Table of films that contain tungsten with surface energy and mean nearest-neighbour distance

This table holds surface energy and mean nearest-neighbour distance of 12 films that contain tungsten. None of it is measured. I calculated everything with EAM in LAMMPS.

| crystal | crystal structure | film | surface energy (J/m²) | mean nearest-neighbour distance (Å) |
|---|---|---|---|---|
| Ta2WMo2(100) | C2/m | 13.0 Å | 2.375 | 2.73 |
| TaAgW3(010) | Cm | 4.6 Å | 1.836 | 2.71 |
| CuPt2W(110) | P4/mmm | 5.9 Å | 2.265 | 2.69 |
| W2Mo(110) | C2/m | 9.0 Å | 2.842 | 2.70 |
| Ta2W2Mo(010) | Cm | 4.5 Å | 2.266 | 2.70 |
| TaW(010) | Cmmm | 13.7 Å | 2.262 | 2.77 |
| AgW2(010) | Fmmm | 11.1 Å | 1.853 | 2.73 |
| TaW2Mo(010) | Cmm2 | 4.5 Å | 2.316 | 2.71 |
| WMo4(010) | Fmmm | 8.8 Å | 2.244 | 2.71 |
| WMo3(010) | Immm | 4.4 Å | 2.272 | 2.69 |
| W3Mo2(110) | I4/mmm | 8.9 Å | 2.406 | 2.71 |
| TiW2(100) | Fmmm | 4.8 Å | 2.465 | 2.71 |

W2Mo(110) has the highest surface energy in the table, 2.842 J/m². TaAgW3(010) has the lowest, 1.836 J/m². The mean nearest-neighbour distance and the surface energy show no clear connection here. Mean surface energy: 2.389 J/m² for the 7 crystals that contain molybdenum, 2.136 J/m² for the rest.